### Density, volume per atom and minimum direct gap of crystals that contain nitrogen

The density, volume per atom and minimum direct gap given here for 6 crystals that contain nitrogen are calculated values (r2SCAN+D3(BJ)-ATM+SOC, the unnamed code).

| crystal | structure | density (g/cm³) | volume per atom (Å³) | minimum direct gap (eV) |
|---|---|---|---|---|
| TeH4CN2 | Pnma | 2.60 | 13.73 | 2.886 |
| Hf2GeN4 | I-42d | 9.12 | 12.64 | 2.095 |
| H4SeCN2 | Pmc2_1 | 2.17 | 11.78 | 3.218 |
| Al2GaInN4 | P-6m2 | 5.32 | 11.49 | 2.191 |
| H4CSN2 | Pmc2_1 | 1.48 | 10.68 | 3.720 |
| H4CN2O | Pnma | 1.56 | 8.00 | 5.789 |

Hf2GeN4 has the highest density of all entries, 9.12 g/cm³, while H4CSN2 has the lowest density, 1.48 g/cm³. A higher density is mostly accompanied by a smaller minimum direct gap in this table. Although the density of H4CN2O (1.56 g/cm³) is higher than that of H4CSN2 (1.48 g/cm³), the minimum direct gap of H4CN2O (5.789 eV) is larger than that of H4CSN2 (3.720 eV).

Synthesizability is not addressed by calculations of this type, and some of these crystals are hypothetical.